In this table, 13 crystals of three elements appear with their formation energy and minimum direct gap. None of the numbers were measured. All were calculated with optB88-vdW in CP2K 2026.2.

```
crystal	structure	formation energy (eV/atom)	minimum direct gap (eV)
CsYS2	R-3m	-2.15	2.8
ScAlN2	P3m1	-1.73	3.2
Hf5Se8S2	P-3m1	-1.53	1.3
Sc4Te5Se	R-3m	-1.37	0.9
HfPtS4	P2/m	-1.11	1.0
Nb2Pd3S8	Pbam	-0.87	0.8
Al5CuSe8	F-43m	-0.87	0.6
Al3Ga2As5	R3m	-0.51	0.7
AlGa4As5	R3m	-0.39	0.2
Bi4Te5Se	R-3m	-0.26	0.3
W2Te3S	P3m1	-0.18	0.4
CdSiAs2	I-42d	-0.10	0.3
VAlC2	P6_3mc	-0.07	0.9
```

- Across the table, a smaller minimum direct gap is mostly found in crystals whose formation energy is higher.
- One exception is VAlC2: its formation energy is higher than that of AlGa4As5 (-0.07 eV/atom against -0.39 eV/atom), yet its minimum direct gap is larger, at 0.9 eV against 0.2 eV.
- The largest minimum direct gap in the table belongs to ScAlN2, at 3.2 eV, and the smallest to AlGa4As5, at 0.2 eV.